**Computed outward shift of the neighbours and gap between filled and empty levels for point defects in crystals that contain oxygen**

For 11 point defects in crystals that contain oxygen, the outward shift of the neighbours and gap between filled and empty levels were calculated with r2SCAN, using VASP. The results are given in the following table.

```
crystal      crystal structure                                             defect  mean outward shift of neighbours (Å)  gap between filled and empty levels (eV)
Al2SiO5                    P-1         O vacancy (site 5 of 10), cell of 31 atoms                                 -0.02                                     4.025
Sr3P2O8                   R-3m                        P vacancy, cell of 51 atoms                                 -0.33                                     1.606
MgZn3O4                   Amm2                Zn-on-Mg antisite, cell of 32 atoms                                  0.02                                     1.554
SrO                  rock salt                        O vacancy, cell of 31 atoms                                  0.06                                     0.371
Lu2TaNbO8                   P2  Nb-on-Lu antisite (site 2 of 2), cell of 24 atoms                                 -0.03                                     0.297
ZrTi2Pb3O9                Pmm2  Zr-on-Pb antisite (site 1 of 2), cell of 30 atoms                                 -0.10                                     0.070
Cd2SnO4                 spinel                       Sn vacancy, cell of 27 atoms                                  0.31                                     0.043
Mg2BiSb3O12               Cmm2         Mg vacancy (site 1 of 2), cell of 35 atoms                                  0.05                                     0.000
MgO2                      Pa-3                       Mg vacancy, cell of 23 atoms                                  0.11                                     0.000
MgScGaO4                   R3m                       Sc vacancy, cell of 27 atoms                                  0.25                                     0.000
MgSiO3                     R3c                       Si vacancy, cell of 39 atoms                                  0.21                                     0.000
```

The outward shift of the neighbours and the gap between filled and empty levels tended to move in opposite directions: where the outward shift of the neighbours was larger, the gap between filled and empty levels was usually smaller. A comparison of the Zn-on-Mg antisite in MgZn3O4 and the Zr-on-Pb antisite in ZrTi2Pb3O9 gave a contrary result: the Zn-on-Mg antisite in MgZn3O4 had a larger outward shift of the neighbours (0.02 Å, against -0.10 Å for the Zr-on-Pb antisite in ZrTi2Pb3O9), but its gap between filled and empty levels was larger (1.554 eV, against 0.070 eV). The Sn vacancy in Cd2SnO4 and the Mg vacancy in Mg2BiSb3O12 also departed from the tendency: the outward shift of the neighbours of the Sn vacancy in Cd2SnO4 was larger (0.31 Å compared with 0.05 Å), but its gap between filled and empty levels (0.043 eV) was larger than the gap between filled and empty levels of the Mg vacancy in Mg2BiSb3O12 (0.000 eV).